### A comparison of elastic constant C13, Young's modulus and transverse speed of sound in crystals of space group I4/mmm

This section looks at 16 crystals of space group I4/mmm. For each of them, the elastic constant C13, Young's modulus and transverse speed of sound were calculated with MACE-MPA-0, using MACE.

```
crystal,C13 (GPa),Young's modulus (GPa),transverse speed of sound (km/s)
HfTi2N3,144.29,361,4.13
Co4Ir,179.03,301,3.13
Al3Fe2,105.16,241,4.32
NbAl5Ir2,95.58,229,3.29
K2La2Si3O10,71.00,183,3.87
Sr3Al2O6,58.55,176,3.86
Fe5Ni4,150.25,158,2.68
Y2CuO4,69.64,151,3.15
V7Ni,157.44,141,2.78
V8Au,129.01,135,2.48
BaO2,52.53,102,2.70
Zn3N2,78.60,90,2.29
Ge3Te2S,12.88,76,2.31
LiAl3,44.25,69,3.43
Na5Sr2As3,16.60,36,2.17
In4Ag3,40.31,17,0.84
```

Looking at the Young's modulus, the two ends of the range are HfTi2N3 with 361 GPa and In4Ag3 with 17 GPa. There is a general tendency for the transverse speed of sound and the Young's modulus to rise together, so a higher transverse speed of sound usually comes with a higher Young's modulus. LiAl3 departs from this tendency: its transverse speed of sound is higher than that of Fe5Ni4 (3.43 km/s against 2.68 km/s), yet its Young's modulus is lower (69 GPa against 158 GPa). The same kind of deviation appears for Sr3Al2O6 and Co4Ir. The transverse speed of sound of Sr3Al2O6 is higher (3.86 km/s against 3.13 km/s), while its Young's modulus, 176 GPa, is lower than the value of 301 GPa for Co4Ir. Co4Ir and Y2CuO4 have nearly the same transverse speed of sound (3.13 km/s and 3.15 km/s), but their Young's modulus is clearly different, 301 GPa for Co4Ir and 151 GPa for Y2CuO4.